# Table: mean nearest-neighbour distance and surface energy of films with (11-20) faces that contain tin

Runs in UPET 0.3.1 with PET-OMAD-S gave the mean nearest-neighbour distance and surface energy of the 8 films with (11-20) faces that contain tin listed in the table.

```json
[
  {"crystal": "Si2GeSnC2(11-20)", "crystal structure": "P3m1", "film": "3.5 Å", "mean nearest-neighbour distance (Å)": 1.9309, "surface energy (J/m²)": 0.9},
  {"crystal": "CuAuPdSn2(11-20)", "crystal structure": "P3m1", "film": "8.9 Å", "mean nearest-neighbour distance (Å)": 2.6321, "surface energy (J/m²)": 0.8},
  {"crystal": "Mg2Sn2As3(11-20)", "crystal structure": "R3m", "film": "4.0 Å", "mean nearest-neighbour distance (Å)": 2.7007, "surface energy (J/m²)": 0.5},
  {"crystal": "GeSn2Pb3(11-20)", "crystal structure": "P3m1", "film": "7.1 Å", "mean nearest-neighbour distance (Å)": 2.8826, "surface energy (J/m²)": 0.4},
  {"crystal": "SnPbSeS(11-20)", "crystal structure": "R3m", "film": "12.8 Å", "mean nearest-neighbour distance (Å)": 2.7154, "surface energy (J/m²)": 0.3},
  {"crystal": "GeSnTe2(11-20)", "crystal structure": "C2/m", "film": "8.6 Å", "mean nearest-neighbour distance (Å)": 2.8226, "surface energy (J/m²)": 0.3},
  {"crystal": "GeSnPb3C3(11-20)", "crystal structure": "P3m1", "film": "5.9 Å", "mean nearest-neighbour distance (Å)": 2.1225, "surface energy (J/m²)": 0.2},
  {"crystal": "SnPbO2(11-20)", "crystal structure": "R3m", "film": "7.6 Å", "mean nearest-neighbour distance (Å)": 2.1062, "surface energy (J/m²)": 0.0}
]
```

The surface energy ranged from 0.0 J/m² for SnPbO2(11-20) up to 0.9 J/m² for Si2GeSnC2(11-20). Across these crystals, the mean nearest-neighbour distance showed no clear dependence on the surface energy.